### Net spin moment per atom and density of states near the Fermi level for a set of crystals of three elements

This table summarizes net spin moment per atom and density of states near the Fermi level of 6 crystals of three elements, as computed at the PBEsol level with Elk 10.4.9. Geometry relaxation had been carried out with PBE before these calculations.

| crystal | structure | net moment per atom (μB) | DOS within 0.2 eV of the Fermi level (states/eV per atom) |
|---|---|---|---|
| InFeO3 | cubic perovskite | 0.58 | 0.5 |
| LaFeO3 | cubic perovskite | 0.59 | 0.5 |
| TaCrN2 | P-3m1 | 0.00 | 0.6 |
| MnNiBi2 | P-3m1 | 1.00 | 0.7 |
| MnInNi2 | Heusler | 1.06 | 0.7 |
| GdAlCu | P6_3/mmc | 2.44 | 0.9 |

A higher density of states near the Fermi level mostly goes with a larger net spin moment per atom, though not in every case. An exception is TaCrN2, whose density of states near the Fermi level of 0.6 states/eV per atom exceeds that of LaFeO3 (0.5 states/eV per atom), yet whose net spin moment per atom (0.00 μB) is smaller than that of LaFeO3 (0.59 μB).